Calculated volume per atom and density of crystals that contain tungsten

Here we compare 8 crystals that contain tungsten in terms of their volume per atom and density. The values were computed with PBE, using VASP. It should be kept in mind that the mean atomic mass follows from the formula alone and is not a computed result.

```
crystal,structure,mean atomic mass (u),volume per atom (Å³),density (g/cm³)
Ti2W,P6_3/mmc,93.2,16.8,9.21
WBi,WC type,196.4,21.1,15.45
TaW2Ge3,P6/mmm,127.8,17.6,12.04
Ti2W3,R-3m,129.5,16.1,13.33
WCl4F2,P-1,51.9,28.6,3.02
TaWSi4,P-6m2,79.5,18.6,7.12
NbWS4,R3m,67.5,20.5,5.48
WTeS5,P4/mmm,67.4,17.6,6.36
```

On the whole, the density is higher in crystals whose mean atomic mass is higher, although not in every case. A counterexample is provided by NbWS4 and WTeS5. With a mean atomic mass of 67.5 u, NbWS4 lies above WTeS5 at 67.4 u, but its density, at 5.48 g/cm³, is lower than the 6.36 g/cm³ found for WTeS5.

Although the atoms of NbWS4 are heavier, it is the less dense of the two. The reason is that they take up more room: 20.5 Å³ per atom, against 17.6 Å³ for WTeS5. The density spans a range from 3.02 g/cm³ for WCl4F2 to 15.45 g/cm³ for WBi.